### Table of density of states near the Fermi level and outward shift of the neighbours for point defects in crystals that contain germanium

This table gathers calculated density of states near the Fermi level and outward shift of the neighbours for 8 point defects in crystals that contain germanium. The calculations were done in GPAW with PBEsol.

<table>
<tr><th>crystal</th><th>crystal structure</th><th>defect</th><th>DOS within 0.4 eV of the Fermi level (states/eV per atom)</th><th>mean outward shift of neighbours (Å)</th></tr>
<tr><td>Si2GeC</td><td>P3m1</td><td>Si-on-Ge antisite (site 2 of 2), cell of 32 atoms</td><td>0.194</td><td>-0.04</td></tr>
<tr><td>Si7Ge</td><td>R3</td><td>Si-on-Ge antisite, cell of 32 atoms</td><td>0.135</td><td>-0.05</td></tr>
<tr><td>GeP3</td><td>R-3m</td><td>Ge-on-P antisite, cell of 32 atoms</td><td>0.224</td><td>0.06</td></tr>
<tr><td>Si7Ge2C</td><td>Cm</td><td>Ge vacancy (next to 2 Ge and 2 Si), cell of 29 atoms</td><td>0.110</td><td>-0.37</td></tr>
<tr><td>SiGe2C</td><td>P-4m2</td><td>C-on-Si antisite, cell of 32 atoms</td><td>0.083</td><td>-0.27</td></tr>
<tr><td>YAl2Ge2</td><td>P-3m1</td><td>Al vacancy, cell of 29 atoms</td><td>0.250</td><td>-0.01</td></tr>
<tr><td>Si5Ge4Sn3C4</td><td>P3m1</td><td>Sn vacancy (next to 3 C), cell of 47 atoms</td><td>0.216</td><td>-0.17</td></tr>
<tr><td>WGe2</td><td>I4/mmm</td><td>W-on-Ge antisite, cell of 27 atoms</td><td>0.344</td><td>-0.02</td></tr>
</table>

The highest density of states near the Fermi level belongs to the W-on-Ge antisite in WGe2 (0.344 states/eV per atom). The lowest density of states near the Fermi level belongs to the C-on-Si antisite in SiGe2C (0.083 states/eV per atom). On the whole, the density of states near the Fermi level goes up with the outward shift of the neighbours: where the outward shift of the neighbours is larger, the density of states near the Fermi level tends to be higher too. Not every pair fits. The Ge-on-P antisite in GeP3 has an outward shift of the neighbours of 0.06 Å and the W-on-Ge antisite in WGe2 one of -0.02 Å, so the outward shift of the neighbours of the Ge-on-P antisite in GeP3 is larger, but the density of states near the Fermi level of the Ge-on-P antisite in GeP3 is lower: 0.224 states/eV per atom, compared with 0.344 states/eV per atom for the W-on-Ge antisite in WGe2. The mean density of states near the Fermi level is 0.148 states/eV per atom for the 5 crystals that contain silicon and 0.273 states/eV per atom for those that do not.